Below are 11 crystals of three elements. The minimum direct gap and effective electron mass shown for them are rev-vdW-DF2 results from CP2K 2026.2. The atoms were not relaxed in these runs. That step had been done before, with r2SCAN+D3(BJ).

| crystal | structure | minimum direct gap (eV) | electron mass (mₑ) |
|---|---|---|---|
| TiGeTe6 | C2/m | 0.39 | 0.1 |
| AlB7As8 | Fmm2 | 0.66 | 0.3 |
| AlB7P8 | Fmm2 | 0.74 | 0.3 |
| HfSeS | P2_1/m | 0.94 | 0.7 |
| HfPtS4 | P2/m | 0.98 | 0.4 |
| Sn2SeS3 | P3m1 | 1.14 | 0.3 |
| Hf2Se3S | P3m1 | 1.28 | 0.5 |
| AlBN2 | Pmm2 | 2.58 | 0.5 |
| AlB7N8 | Fmm2 | 3.68 | 0.9 |
| Ge2H2O3 | R-3 | 4.63 | 0.9 |
| Si2H2O3 | R-3 | 6.34 | 1.2 |

- In the table, Si2H2O3 has the largest minimum direct gap. That value is 6.34 eV. At the other end sits TiGeTe6, with 0.39 eV.
- Put the effective electron mass next to the minimum direct gap. Where the effective electron mass is larger, the minimum direct gap is mostly larger as well.
- HfSeS and Sn2SeS3 break the pattern. The effective electron mass of HfSeS is larger: 0.7 mₑ against 0.3 mₑ. But its minimum direct gap is smaller: 0.94 eV against 1.14 eV.
- Now follow one group down the periodic table: AlB7N8 3.68 eV, AlB7P8 0.74 eV, AlB7As8 0.66 eV. Only one element changes. The minimum direct gap falls at each step.